The table below lists the maximum zone-centre phonon frequency without LO shift, electronic permittivity and effective electron mass of 11 crystals that contain aluminium, as I calculated them with LDA in VASP 6.6.1.

```
crystal          max. phonon at Γ, no LO shift (cm⁻¹)  electronic relative permittivity  electron mass (mₑ)
LaScAl2O6 (R32)                                   783                             4.719                2.01
LaLuAl2O6 (R32)                                   782                             4.352                1.62
La2AlGaO6 (R-3)                                   756                             4.726                1.23
LaAlO3 (R-3c)                                     778                             4.741                0.72
NaAlO2 (R-3m)                                     677                             2.944                0.41
Al3InN4 (Pm-3m)                                   753                             5.938                0.36
AlGaO3 (R32)                                      720                             3.697                0.34
AlN (wurtzite)                                    730                             4.476                0.32
AlP (wurtzite)                                    438                             8.415                0.31
GaAlP2 (P3m1)                                     443                             9.448                0.28
YAlN2 (P3m1)                                      721                             6.229                0.26
```

The effective electron mass ranges from 0.26 mₑ for YAlN2 to 2.01 mₑ for LaScAl2O6. As a rule, the effective electron mass and the maximum zone-centre phonon frequency without LO shift rise together in this table, though not in every case.

One deviation concerns NaAlO2 and AlN: with 0.41 mₑ against 0.32 mₑ, NaAlO2 has the larger effective electron mass, yet its maximum zone-centre phonon frequency without LO shift, 677 cm⁻¹, is lower than the 730 cm⁻¹ of AlN. Compared with YAlN2, AlP is also out of line. Its effective electron mass is larger (0.31 mₑ against 0.26 mₑ), whereas its maximum zone-centre phonon frequency without LO shift is lower (438 cm⁻¹ against 721 cm⁻¹). Separating out the 4 crystals that contain lanthanum gives a mean effective electron mass of 1.40 mₑ for them and 0.33 mₑ for the rest.